# Results for crystals of space group Cc that contain sulfur: mean nearest-neighbour distance, band gap and lattice parameter c

Calculations with LDA in VASP provided the mean nearest-neighbour distance, band gap and lattice parameter c of the 8 crystals of space group Cc that contain sulfur collected in the following table. Unlike the other quantities, the mean atomic mass is determined by the formula alone and was not calculated.

| crystal | mean nearest-neighbour distance (Å) | mean atomic mass (u) | band gap (eV) | c (Å) |
|---|---|---|---|---|
| Li2SO3 | 1.66 | 15.7 | 4.69 | 5.6996 |
| MgZn2S3 | 2.32 | 41.9 | 2.49 | 6.5993 |
| Li2GeS3 | 2.24 | 30.4 | 2.45 | 6.3124 |
| Zn3SeS2 | 2.31 | 56.5 | 1.80 | 6.6043 |
| Ag2GeS3 | 2.29 | 64.1 | 0.27 | 6.6047 |
| Cu2GeS3 | 2.22 | 49.3 | 0.20 | 6.3622 |
| Au2GeS3 | 2.27 | 93.8 | 0.18 | 6.6386 |
| Cu2SnS3 | 2.27 | 57.0 | 0.00 | 6.5584 |

The largest mean nearest-neighbour distance in the table belongs to MgZn2S3, with 2.32 Å. The smallest mean nearest-neighbour distance is that of Li2SO3, with 1.66 Å. In general, the lattice parameter c tends to be larger where the mean nearest-neighbour distance is larger. MgZn2S3 and Au2GeS3 do not follow the tendency. The mean nearest-neighbour distance is 2.32 Å for MgZn2S3 and 2.27 Å for Au2GeS3, so larger for MgZn2S3, while the lattice parameter c of MgZn2S3 (6.5993 Å) is smaller than that of Au2GeS3 (6.6386 Å). For the crystals Cu2GeS3 2.22 Å, Ag2GeS3 2.29 Å, Au2GeS3 2.27 Å, related by substitution of one element down a group of the periodic table, the mean nearest-neighbour distance follows no monotonic course.